**Table of band gap and effective electron mass for crystals of space group R3m**

The values in this table are band gap and effective electron mass for 9 crystals of space group R3m, calculated in SIESTA 5.4.2 at the PBEsol level. Before these calculations, the structures had been relaxed with a different method, LDA. Band gaps calculated with PBEsol are usually smaller than measured ones.

```
crystal,band gap (eV),electron mass (mₑ)
ScZnInO4,2.0,0.3
CaMgPt3O8,1.4,1.1
SrCaPt3O8,0.7,1.5
Al3BAs4,0.6,0.1
Si9Ge,0.4,0.3
Zn5TeSe4,0.7,0.1
BaCaPt3O8,0.4,1.9
Al3BP4,1.0,0.3
Sc3AlInN5,0.8,0.4
```

The 3 crystals that contain calcium have a mean effective electron mass of 1.5 mₑ, while the rest average 0.2 mₑ. Comparing the effective electron mass with the band gap across the table, no obvious trend shows up.